Listed: 10 crystals of the Cu3Au type, with their elastic constant C44 and lattice parameter a from r2SCAN calculations in VASP 6.6.1.

| crystal | C44 (GPa) | a (Å) |
|---|---|---|
| TaHg3 | 53.92 | 4.31 |
| YAl3 | 70.04 | 4.24 |
| LaPd3 | 50.67 | 4.20 |
| Ti3Sn | 96.19 | 4.16 |
| YPd3 | 72.78 | 4.10 |
| ScPd3 | 88.85 | 3.98 |
| Cu3Pt | 84.34 | 3.69 |
| Cu3Pd | 75.09 | 3.68 |
| Ni3Au | 95.77 | 3.66 |
| Ni3Ru | 145.12 | 3.56 |

- The highest elastic constant C44 belongs to Ni3Ru, at 145.12 GPa. The lowest belongs to LaPd3, at 50.67 GPa.
- Lattice parameter a and elastic constant C44 mostly run opposite: a larger lattice parameter a usually means a lower elastic constant C44.
- An exception: the lattice parameter a of Ti3Sn is larger than that of Cu3Pd (4.16 Å against 3.68 Å), but its elastic constant C44 is higher (96.19 GPa against 75.09 GPa).
- Down the group, the elastic constant C44 falls throughout: ScPd3 88.85 GPa, YPd3 72.78 GPa, LaPd3 50.67 GPa.